### Table of change in volume per atom and density of states near the Fermi level: point defects in crystals that contain selenium

This page collects calculated values of change in volume per atom and density of states near the Fermi level for 12 point defects in crystals that contain selenium. All calculations were carried out in GPAW 26.7.0 with PBE+D3(BJ).

| crystal | crystal structure | defect | change in volume (%) | DOS within 0.4 eV of the Fermi level (states/eV per atom) |
|---|---|---|---|---|
| NbTeSe | P3m1 | 8.33% Sb | 0.10 | 0.8 |
| NbVSe4 | P-6m2 | Mo-doped, cell of 24 atoms | −0.67 | 0.5 |
| Ta2Se | P4/nmm | Te-doped, cell of 24 atoms | 2.24 | 0.5 |
| NbMoSe4 | P-6m2 | Ta-doped, cell of 24 atoms | 0.54 | 0.5 |
| NbWTe2Se2 | P3m1 | Sb-doped, cell of 24 atoms | −0.76 | 0.5 |
| TiMoSe4 | P-6m2 | 6.25% As | −0.69 | 0.5 |
| TiSe2 | CdI2 type | 25% P | −7.62 | 0.4 |
| TaMoSe3S | P3m1 | 8.33% As, +1% biaxial strain in the (0001) plane | −0.60 | 0.4 |
| NbMoSe3S | P3m1 | 16.7% Ta | 0.11 | 0.4 |
| HfPt2Te5Se | P3m1 | Bi-doped, cell of 36 atoms | 0.42 | 0.3 |
| PtSeS | P-3m1 | Br-doped, cell of 24 atoms | 2.76 | 0.3 |
| TaWSe2S2 | P3m1 | Cr-doped, cell of 24 atoms | −1.61 | 0.3 |

Of all entries, Br-doped PtSeS shows the largest change in volume per atom (2.76 %). At the other end stands TiSe2 with 25% P, with −7.62 %. Within this table, knowing the change in volume per atom of a crystal gives little indication of its density of states near the Fermi level.